## Calculated net spin moment per atom, volume per atom and density for crystals of space group F-43m

This table covers 10 crystals of space group F-43m. It shows net spin moment per atom, volume per atom and density. These were computed with r2SCAN, using VASP 6.6.1.

\begin{tabular}{lrrr}
\hline
crystal & net moment per atom (μB) & volume per atom (Å³) & density (g/cm³) \\
\hline
MnNiRhPb & 1.25 & 15.51 & 11.341 \\
Sc4MnZnSe8 & 0.36 & 24.23 & 4.562 \\
AlGaFe4O8 & 1.29 & 10.29 & 5.167 \\
CsLaTaFeO6 & 0.50 & 13.24 & 7.580 \\
MgCr4CoO8 & 1.07 & 10.42 & 4.771 \\
VTlAgF6 & 0.11 & 17.12 & 5.143 \\
Cr4CdCoO8 & 1.07 & 10.98 & 5.481 \\
MnNiRhGe & 1.22 & 13.07 & 9.187 \\
CaLaTiFeO6 & 0.50 & 11.79 & 5.333 \\
NaVAgF6 & 0.11 & 16.39 & 3.329 \\
\hline
\end{tabular}

Sc4MnZnSe8 has the largest volume per atom, at 24.23 Å³. AlGaFe4O8 has the smallest, at 10.29 Å³. As a rule, a larger volume per atom comes with a smaller net spin moment per atom. The rule is not strict. Compare MnNiRhPb with CaLaTiFeO6. MnNiRhPb has the larger volume per atom: 15.51 Å³ against 11.79 Å³. Its net spin moment per atom is larger, though: 1.25 μB against 0.50 μB. Compare CsLaTaFeO6 and MnNiRhGe. The volume per atom is almost equal (13.24 Å³, 13.07 Å³). The net spin moment per atom is not (0.50 μB, 1.22 μB). Group the crystals. 5 of them contain oxygen, with a mean volume per atom of 11.34 Å³. The others give a mean of 17.26 Å³.

A caveat: calculations of this kind cannot tell us if every crystal here can be made. Some are known only on paper.